Mean nearest-neighbour distance and band gap of crystals of space group C2/c from calculation

Listed below are 9 crystals of space group C2/c with their mean nearest-neighbour distance and band gap, all calculated with PBEsol in VASP 6.6.1.

| crystal | mean nearest-neighbour distance (Å) | band gap (eV) |
|---|---|---|
| CaGe2O5 | 1.84 | 2.686 |
| Ni2Pd | 2.51 | 0.000 |
| CoPd3 | 2.62 | 0.000 |
| V2O5 | 1.70 | 1.264 |
| Sb2Te3 | 2.90 | 0.000 |
| Pb3Te2Se | 3.11 | 0.436 |
| CaSn2O5 | 2.01 | 1.609 |
| CaPb2O5 | 2.11 | 0.449 |
| AgS | 2.41 | 0.000 |

Along the series CaGe2O5 2.686 eV, CaSn2O5 1.609 eV, CaPb2O5 0.449 eV, only one element changes, moving down its group, and the band gap falls at each step. Crystals with a larger band gap mostly have a smaller mean nearest-neighbour distance, though there are exceptions. For Pb3Te2Se (band gap 0.436 eV, mean nearest-neighbour distance 3.11 Å) and Ni2Pd (band gap 0.000 eV, mean nearest-neighbour distance 2.51 Å), the tendency fails: the larger band gap belongs to Pb3Te2Se, yet its mean nearest-neighbour distance is larger. Averaged over the 4 crystals that contain oxygen, the band gap is 1.502 eV. For the rest, it is 0.087 eV.